# Band gap, ionisation energy and electron affinity in films with (11-20) faces

The table lists band gap, ionisation energy and electron affinity for 10 films with (11-20) faces. All values were calculated with r2SCAN in VASP 6.6.1. Before these calculations, all structures had been relaxed with PBE.

| crystal | crystal structure | film | band gap (eV) | ionisation energy (eV) | electron affinity (eV) |
|---|---|---|---|---|---|
| BN(11-20) | wurtzite | 11.5 Å | 4.564 | 6.947 | 2.4 |
| BaMgC2O6(11-20) | R-3m | 10.2 Å | 4.419 | 6.809 | 2.4 |
| MgZn2HgO4(11-20) | P3m1 | 5.0 Å | 1.517 | 5.859 | 4.3 |
| LiMgH3(11-20) | R3c | 9.9 Å | 3.529 | 5.683 | 2.2 |
| CsRbF2(11-20) | R-3m | 8.4 Å | 5.119 | 5.506 | 0.4 |
| B2SbP(11-20) | P3m1 | 3.5 Å | 0.988 | 5.340 | 4.4 |
| In3SbAsN(11-20) | P3m1 | 8.3 Å | 0.392 | 4.924 | 4.5 |
| WSiC2(11-20) | R3m | 6.2 Å | 0.164 | 4.739 | 4.6 |
| SnPb2SeS2(11-20) | P3m1 | 6.4 Å | 0.636 | 4.472 | 3.8 |
| SrCuP(11-20) | P6_3/mmc | 6.2 Å | 0.626 | 3.797 | 3.2 |

Crystals with a larger band gap mostly have a smaller electron affinity. Against the trend, MgZn2HgO4(11-20) has a larger band gap than SrCuP(11-20), 1.517 eV against 0.626 eV, and an electron affinity that is larger, 4.3 eV against 3.2 eV. The electron affinity ranges from 0.4 eV for CsRbF2(11-20) to 4.6 eV for WSiC2(11-20).